Calculated formation energy and mean nearest-neighbour distance of crystals of two elements

Listed below are 15 crystals of two elements with their formation energy and mean nearest-neighbour distance. All values were calculated with PET-OMAD-S in UPET 0.3.1.

\begin{tabular}{lrrr}
\hline
crystal & structure & formation energy (eV/atom) & mean nearest-neighbour distance (Å) \\
\hline
Ge3N4 & I-43d & -0.15 & 1.85 \\
Si3C2 & Imm2 & 0.27 & 1.94 \\
Si2Sn & C2/m & 0.10 & 2.42 \\
NbCu & NiAs type & 0.57 & 2.48 \\
CuRh & Pmmn & 0.06 & 2.57 \\
Ta2Rh & I4/mcm & -0.30 & 2.64 \\
Cu3Sn & Cu3Au type & 0.01 & 2.69 \\
Pt5Mo & P-62m & -0.22 & 2.73 \\
Ta4Ge3 & R3m & -0.01 & 2.78 \\
Al2In & CdI2 type & 0.14 & 2.89 \\
InAu3 & I4/mmm & -0.12 & 2.91 \\
Al2Sn & P6\_222 & 0.15 & 2.96 \\
CaAg & Cmcm & -0.31 & 2.98 \\
LiSc & P4/mmm & 0.26 & 2.98 \\
Mg5Cd & P-62m & -0.05 & 3.10 \\
\hline
\end{tabular}

Within this table, the formation energy gives no clear indication of the mean nearest-neighbour distance. The mean nearest-neighbour distance ranges from 1.85 Å for Ge3N4 to 3.10 Å for Mg5Cd.